# Calculated band gaps of crystals that contain sulfur

This table holds band gaps for 14 crystals that contain sulfur. The calculations used WC as implemented in Quantum ESPRESSO 7.5. Geometries were taken from an earlier relaxation with PBEsol. Mean atomic masses come from the formulas, not from the calculations.

```json
[
  {"crystal": "Zn3Hg2SeS4", "structure": "R3m", "mean atomic mass (u)": 80, "band gap (eV)": 0.000},
  {"crystal": "HgS", "structure": "P6_3mc", "mean atomic mass (u)": 116, "band gap (eV)": 0.000},
  {"crystal": "FeNi4CuS8", "structure": "F-43m", "mean atomic mass (u)": 44, "band gap (eV)": 0.000},
  {"crystal": "Nb3CoS6", "structure": "P6_322", "mean atomic mass (u)": 53, "band gap (eV)": 0.000},
  {"crystal": "MgHg2Te2S", "structure": "P3m1", "mean atomic mass (u)": 119, "band gap (eV)": 0.000},
  {"crystal": "Cd4Se3S", "structure": "P-43m", "mean atomic mass (u)": 90, "band gap (eV)": 0.512},
  {"crystal": "CdS", "structure": "NiAs type", "mean atomic mass (u)": 72, "band gap (eV)": 0.605},
  {"crystal": "YCuSO", "structure": "R3m", "mean atomic mass (u)": 50, "band gap (eV)": 0.967},
  {"crystal": "CdS", "structure": "P6_3mc", "mean atomic mass (u)": 72, "band gap (eV)": 0.972},
  {"crystal": "Zn3HgS4", "structure": "P-43m", "mean atomic mass (u)": 66, "band gap (eV)": 1.171},
  {"crystal": "RbKS3", "structure": "Cmc2_1", "mean atomic mass (u)": 44, "band gap (eV)": 1.278},
  {"crystal": "Li6Sb2Se3S3", "structure": "P1", "mean atomic mass (u)": 44, "band gap (eV)": 1.827},
  {"crystal": "ScAl2InS6", "structure": "R3", "mean atomic mass (u)": 41, "band gap (eV)": 1.891},
  {"crystal": "Na2S", "structure": "antifluorite", "mean atomic mass (u)": 26, "band gap (eV)": 2.412}
]
```

The mean atomic mass and the band gap mostly run against each other: a higher mean atomic mass usually means a smaller band gap. CdS (P6_3mc) is an exception. Its mean atomic mass is higher than that of FeNi4CuS8 (72 u against 44 u), but its band gap is larger (0.972 eV against 0.000 eV).

Not all of these crystals may be possible to make. Some are known only from calculations.